Calculated minimum optical phonon frequency, maximum zone-centre phonon frequency without LO shift, Young's modulus and bulk modulus of crystals of space group C2/m that contain tungsten

The minimum optical phonon frequency, maximum zone-centre phonon frequency without LO shift, Young's modulus and bulk modulus of 14 crystals of space group C2/m that contain tungsten are collected here. Each value is the result of a calculation with MACE-MPA-0 in MACE 0.3.16.

| crystal | min. optical phonon at Γ (cm⁻¹) | max. phonon at Γ, no LO shift (cm⁻¹) | Young's modulus (GPa) | bulk modulus (GPa) |
|---|---|---|---|---|
| Ta6WB7 | 117.7 | 664 | 520 | 334.5 |
| Hf2TiWC4 | 84.0 | 703 | 506 | 310.5 |
| FeNiW4B4 | 112.9 | 625 | 490 | 368.6 |
| NbW3Si8 | 104.9 | 398 | 442 | 274.2 |
| Ta5Cr2WN8 | 63.9 | 592 | 412 | 353.5 |
| VWSi4 | 163.9 | 380 | 374 | 239.3 |
| TaW6 | 96.6 | 204 | 370 | 354.1 |
| Ta2W3 | 119.2 | 178 | 291 | 306.1 |
| V5WN6 | 91.7 | 453 | 286 | 282.4 |
| Ta3W4 | 131.8 | 190 | 279 | 306.8 |
| Nb3W4 | 137.1 | 261 | 262 | 288.9 |
| W6C5 | 66.1 | 641 | 248 | 185.0 |
| WGeSn | 83.8 | 219 | 209 | 165.4 |
| VWSn2S8 | −92.8 | 317 | 60 | 38.5 |

As a rule here, the bulk modulus is higher in crystals whose Young's modulus is higher. Compare NbW3Si8 with Ta3W4. With 442 GPa against 279 GPa, NbW3Si8 has the higher Young's modulus. Its bulk modulus, however, is lower, at 274.2 GPa against 306.8 GPa. Of the crystals listed, 3 contain vanadium. Their mean Young's modulus is 240 GPa, while the remaining crystals average 366 GPa. The Young's modulus is highest for Ta6WB7, at 520 GPa, and lowest for VWSn2S8, at 60 GPa. A negative frequency in this table stands for an imaginary one. It means the structure is not stable in this form.